Current results on ionisation energy, minimum direct gap, electron affinity and mean nearest-neighbour distance for films with (100) faces that contain oxygen

I have now computed ionisation energy, minimum direct gap, electron affinity and mean nearest-neighbour distance for 7 films with (100) faces that contain oxygen with PBE, running SIESTA, and the results are collected in the following table.

```
crystal         crystal structure    film  ionisation energy (eV)  minimum direct gap (eV)  electron affinity (eV)  mean nearest-neighbour distance (Å)
ScInO3(100)                  C2/m  11.5 Å                    6.04                     1.94                   4.179                                 2.08
LaNbSi2O8(100)              I-4m2   3.4 Å                    6.58                     1.12                   5.466                                 1.75
KClO3(100)                   Pnma  13.8 Å                    6.44                     5.06                   1.410                                 1.80
HfO2(100)                P4_2/nmc   8.9 Å                    4.94                     3.35                   1.755                                 2.06
MgZn2O3(100)                   C2  14.5 Å                    5.57                     1.67                   3.900                                 1.97
ZrO2(100)                P4_2/nmc   5.4 Å                    4.71                     2.54                   2.173                                 2.07
ZnSnO3(100)                  C2/m  12.6 Å                    6.14                     0.47                   5.688                                 1.99
```

ScInO3(100) comes out with the largest mean nearest-neighbour distance in the table, 2.08 Å, while the smallest mean nearest-neighbour distance, 1.75 Å, belongs to LaNbSi2O8(100). Broadly, a crystal with a higher ionisation energy has a smaller mean nearest-neighbour distance in these results. The trend does not hold for ScInO3(100) and HfO2(100). Although the ionisation energy of ScInO3(100) is higher (6.04 eV compared with 4.94 eV), its mean nearest-neighbour distance of 2.08 Å is larger than the 2.06 Å of HfO2(100).